**Gap between filled and empty levels and defect formation energy across point defects in crystals that contain selenium**

Below are 11 point defects in crystals that contain selenium. For each one, the table shows the gap between filled and empty levels and defect formation energy that come out of our PBEsol calculations in CP2K.

```
crystal     crystal structure                                                                      defect  gap between filled and empty levels (eV)  defect formation energy (eV)
Sn2PbTe2Se               P3m1                          Pb-on-Sn antisite (next to 6 Te), cell of 24 atoms                                      0.14                         −0.05
Cd2SeS                   P3m1                            Se-on-S antisite (site 1 of 2), cell of 32 atoms                                      0.60                          0.24
Ag4TeSe                    Pc                                  Ag vacancy (site 1 of 4), cell of 23 atoms                                      0.00                          0.25
ZnCd3SeS3                P3m1                            Se-on-S antisite (site 2 of 3), cell of 32 atoms                                      0.98                          0.31
GeSn2Te2Se               P3m1                                           Se interstitial, cell of 25 atoms                                      0.07                          1.74
Ta2Se5                   Pbam                                           Ta interstitial, cell of 29 atoms                                      0.00                          1.96
PbSe                rock salt                                                Se vacancy, cell of 31 atoms                                      0.00                          2.16
SnPb4Se5                 R-3m                           Sn-on-Se antisite (site 2 of 3), cell of 30 atoms                                      0.00                          2.64
Sn3Te2Se                P-3m1                                           Te interstitial, cell of 25 atoms                                      0.00                          3.43
HfSiSe                   Pmmn  Se-on-Hf antisite, −1% biaxial strain in the (100) plane, cell of 24 atoms                                      0.00                          4.35
La2SeO2                  C2/m       La vacancy, +1% biaxial strain in the (10-10) plane, cell of 29 atoms                                      0.00                         10.44
```

If we compare any two crystals, the one with the higher defect formation energy most often has the smaller gap between filled and empty levels. Take the Se-on-S antisite in ZnCd3SeS3 and the Pb-on-Sn antisite in Sn2PbTe2Se. The defect formation energy of the Se-on-S antisite in ZnCd3SeS3 is higher, 0.31 eV against −0.05 eV, but its gap between filled and empty levels, 0.98 eV, is larger than that of the Pb-on-Sn antisite in Sn2PbTe2Se, 0.14 eV. The same thing happens with the Se interstitial in GeSn2Te2Se and the Ag vacancy in Ag4TeSe. Going from the Ag vacancy in Ag4TeSe to the Se interstitial in GeSn2Te2Se, the defect formation energy rises from 0.25 eV to 1.74 eV, and still the gap between filled and empty levels of the Se interstitial in GeSn2Te2Se, at 0.07 eV, is larger than the 0.00 eV of the Ag vacancy in Ag4TeSe. Of all these crystals, the Pb-on-Sn antisite in Sn2PbTe2Se shows the lowest defect formation energy at −0.05 eV, while the La vacancy in La2SeO2 reaches 10.44 eV, the highest defect formation energy here.